## Formation energy, mean nearest-neighbour distance and Fermi velocity across crystals of space group R3m

Values for formation energy, mean nearest-neighbour distance and Fermi velocity of 9 crystals of space group R3m come from PBEsol calculations run in VASP. The mean atomic mass column is taken from the formula, not calculated.

| crystal | mean atomic mass (u) | formation energy (eV/atom) | mean nearest-neighbour distance (Å) | mean Fermi velocity (×10⁵ m/s) |
|---|---|---|---|---|
| AlCuNCl | 35 | -0.0766 | 2.009 | 2.5 |
| AlCoAg | 65 | 0.0350 | 2.496 | 3.2 |
| CoCu2Ag | 73 | 0.2282 | 2.525 | 4.1 |
| RuSnAs2 | 92 | 0.1711 | 2.434 | 4.7 |
| CdSnSb2 | 119 | 0.0446 | 2.783 | 4.8 |
| AuSbAsCl | 107 | -0.0485 | 2.729 | 4.9 |
| NiCuTeSe | 82 | -0.1108 | 2.511 | 5.5 |
| SnPbAs2 | 119 | 0.1446 | 2.728 | 6.1 |
| TiWCO | 65 | -1.1609 | 2.084 | 6.1 |

The largest mean nearest-neighbour distance belongs to CdSnSb2 (2.783 Å) and the smallest to AlCuNCl (2.009 Å). A larger mean nearest-neighbour distance usually goes with a higher mean atomic mass. One exception is CoCu2Ag. Its mean nearest-neighbour distance is larger than that of RuSnAs2 (2.525 Å vs 2.434 Å), but its mean atomic mass is lower (73 u vs 92 u).